# Memo on transverse speed of sound and longitudinal speed of sound of crystals that contain gallium

Below are the transverse speed of sound and longitudinal speed of sound for 15 crystals that contain gallium. All values come from PBE calculations that I ran in VASP.

| crystal | structure | transverse speed of sound (km/s) | longitudinal speed of sound (km/s) |
|---|---|---|---|
| GaIn2SbAs2 | P-3m1 | 1.685 | 3.53 |
| GaIn2Sb2N | P3m1 | 1.857 | 3.61 |
| GaSb | wurtzite | 2.315 | 3.94 |
| Na2LiGa3Se3S3 | P31m | 2.100 | 4.03 |
| Al2GaInSb4 | I-42m | 2.348 | 4.10 |
| GaInS3 | R3c | 2.117 | 4.71 |
| GaAs | zinc blende | 2.832 | 4.76 |
| AlGaIn2As2P2 | Pmm2 | 2.793 | 4.92 |
| Ga2BAs3 | P3m1 | 3.101 | 5.22 |
| GaCo4AuS8 | F-43m | 3.004 | 5.63 |
| GaBAs2 | P-4m2 | 3.526 | 5.78 |
| Ba2GaSbO6 | P4/mmm | 3.613 | 6.06 |
| ScGaO3 | C2/m | 3.819 | 7.19 |
| Sc3AlGa2N6 | C2/m | 4.623 | 8.31 |
| Sc2AlGaN4 | Cm | 5.043 | 8.65 |

Crystals with a higher transverse speed of sound tend to have a higher longitudinal speed of sound as well, though not in every case. An example against the trend: GaSb has a higher transverse speed of sound than Na2LiGa3Se3S3, 2.315 km/s compared with 2.100 km/s, and still a lower longitudinal speed of sound, 3.94 km/s compared with 4.03 km/s.

Sc2AlGaN4 has the highest longitudinal speed of sound in the table, at 8.65 km/s, and GaIn2SbAs2 the lowest longitudinal speed of sound, at 3.53 km/s. I split the table into the 3 crystals that contain scandium and the remainder. The mean longitudinal speed of sound is 8.05 km/s in the first group and 4.69 km/s in the second. Whether all of these crystals can actually be made is not something these calculations show. Some of them exist only on paper.